# Results for point defects in crystals that contain oxygen: distance to the site's neighbours and change in volume per atom

The table lists distance to the site's neighbours and change in volume per atom for 8 point defects in crystals that contain oxygen, calculated with r2SCAN in VASP.

\begin{tabular}{lrrrr}
\hline
crystal & crystal structure & defect & mean distance to neighbours (Å) & change in volume (\%) \\
\hline
LaTiNO2 & I2\_12\_12\_1 & 25\% Cl & 2.46 & 14.62 \\
LaB2ClO4 & P-1 & Ge-doped, cell of 32 atoms & 1.82 & 3.35 \\
Hf2WMoO10 & Cm & 10\% N & 2.09 & 3.22 \\
Ag2O & Pn-3m & F-doped, cell of 24 atoms & 2.21 & 3.06 \\
BaSr2Ti3O9 & P-3m1 & F-doped, cell of 30 atoms & 2.18 & 1.06 \\
Ba2ZrTaO6 & P4/mmm & K-doped, cell of 30 atoms & 2.96 & -0.91 \\
BaBiO3 & C2/m & 8.33\% N & 2.14 & -1.27 \\
CdSnO3 & R32 & Al-doped, cell of 30 atoms & 2.02 & -2.80 \\
\hline
\end{tabular}

For the change in volume per atom, the two ends of the table are Al-doped CdSnO3 at -2.80 % and LaTiNO2 with 25% Cl at 14.62 %. We see no clear relation between the change in volume per atom and the distance to the site's neighbours here. Of the crystals in the table, 3 contain barium. Their mean change in volume per atom is -0.37 %, and that of the others is 4.29 %.